We calculated the minimum direct gap and volume per atom of 12 crystals that contain lead. The method was LDA, and the runs were done in SIESTA 5.4.2. The mean atomic mass is given by the composition. The calculations do not produce it.

```
crystal    structure  minimum direct gap (eV)  volume per atom (Å³)  mean atomic mass (u)
PbZrO3           R3m                     2.89                  14.2                  69.3
PbSeO3        P2_1/m                     2.64                  15.1                  66.8
ZrSnPb2O6       I4/m                     2.31                  13.5                  72.0
MgSnPbBr6       P312                     1.86                  30.3                  92.2
CdPbS2          P3m1                     1.72                  28.6                  95.9
MgPbO2        P4/nmm                     1.68                  17.3                  65.9
SnPbO2        P4/nmm                     1.50                  18.3                  89.5
CdPbS2          R-3m                     1.08                  22.1                  95.9
PbTe            Cmcm                     0.85                  32.3                 167.4
GePbSeS           Pm                     0.38                  24.3                  97.7
PbBi2Te4        R-3m                     0.38                  33.1                 162.2
SnPbSe2         Amm2                     0.36                  26.2                 121.0
```

- Put the minimum direct gap next to the mean atomic mass. Where the minimum direct gap is larger, the mean atomic mass is mostly lower.
- ZrSnPb2O6 and MgPbO2 break the pattern. The minimum direct gap of ZrSnPb2O6 is larger: 2.31 eV against 1.68 eV. But its mean atomic mass is higher: 72.0 u against 65.9 u.
- Take the 5 crystals that contain oxygen as one group. Their minimum direct gap averages 2.20 eV. Everything else averages 0.95 eV.
- In the table, PbZrO3 has the largest minimum direct gap. That value is 2.89 eV. At the other end sits SnPbSe2, with 0.36 eV.